We calculate distance to the site's neighbours, change in volume per atom and substitution energy for 19 molybdenum-doped crystals with PET-OMAD-S, running UPET 0.3.1, and list the results below.

| crystal | crystal structure | defect | mean distance to neighbours (Å) | change in volume (%) | substitution energy (eV) |
|---|---|---|---|---|---|
| Pt | fcc | Mo-doped, cell of 27 atoms | 2.7240 | −0.19 | −1.92 |
| Li2IrReO6 | R3 | Mo-doped, cell of 40 atoms | 1.9147 | 0.31 | −1.20 |
| NbWCN | P3m1 | Mo-doped, cell of 36 atoms | 2.1638 | −0.09 | −0.23 |
| Nb3Al | Pm-3n | Mo-doped, cell of 32 atoms | 2.9628 | −0.59 | −0.07 |
| Re | hcp | Mo-doped, cell of 36 atoms | 2.7576 | 0.19 | 0.37 |
| ZrCr2 | cubic Laves | Mo-doped, cell of 24 atoms | 2.9035 | −1.69 | 0.45 |
| TaNb3C3 | R3m | Mo-doped, +1.5% biaxial strain in the (0001) plane, cell of 28 atoms | 2.1293 | −0.40 | 0.54 |
| IrWO5 | Amm2 | Mo-doped, cell of 28 atoms | 1.9403 | −0.10 | 0.56 |
| Ti4CN | Cmmm | Mo-doped, cell of 24 atoms | 2.0916 | −0.19 | 0.61 |
| Ti2Cu | I4/mmm | Mo-doped, cell of 27 atoms | 2.7660 | −0.62 | 0.66 |
| Ta2RuW | P4/mmm | Mo-doped, cell of 32 atoms | 2.7402 | −0.38 | 0.80 |
| WO3 | P4/nmm | Mo-doped, −1% biaxial strain in the (001) plane, cell of 32 atoms | 1.8532 | 0.18 | 0.92 |
| HfAl3 | I4/mmm | Mo-doped, cell of 32 atoms | 2.8208 | −1.59 | 1.13 |
| Nb2PC | P6_3/mmc | Mo-doped, cell of 32 atoms | 2.1815 | −0.48 | 1.14 |
| Zr2NbC2N | P-3m1 | Mo-doped, cell of 24 atoms | 2.2504 | −0.70 | 1.39 |
| HfW2 | cubic Laves | Mo-doped, cell of 24 atoms | 3.1380 | −1.18 | 1.46 |
| Ta3NbC4 | Cmmm | Mo-doped, cell of 32 atoms | 2.2207 | −0.36 | 1.60 |
| ZrTaC2 | P4/mmm | Mo-doped, −1.6% biaxial strain in the (001) plane, cell of 32 atoms | 2.2865 | −0.20 | 1.69 |
| ZrHfN2 | P4/mmm | Mo-doped, cell of 32 atoms | 2.2803 | −0.72 | 3.44 |

The distance to the site's neighbours and the change in volume per atom tend to move in opposite directions: a larger distance to the site's neighbours usually comes with a smaller change in volume per atom. Mo-doped Re and Mo-doped TaNb3C3 do not fit the tendency. With the larger distance to the site's neighbours (2.7576 Å against 2.1293 Å), Mo-doped Re still has the larger change in volume per atom (0.19 % against −0.40 %). Mo-doped HfW2 has the largest distance to the site's neighbours in the table, at 3.1380 Å, and Mo-doped WO3 the smallest, at 1.8532 Å. A close match in distance to the site's neighbours (2.7576 Å for Mo-doped Re, 2.7660 Å for Mo-doped Ti2Cu) goes with a clear difference in change in volume per atom (0.19 % against −0.62 %). We split the table: 3 crystals contain oxygen and average 1.9027 Å for the distance to the site's neighbours, the remaining ones 2.5261 Å. We treat the defects as neutral and take their energies for atoms exchanged with the pure elements.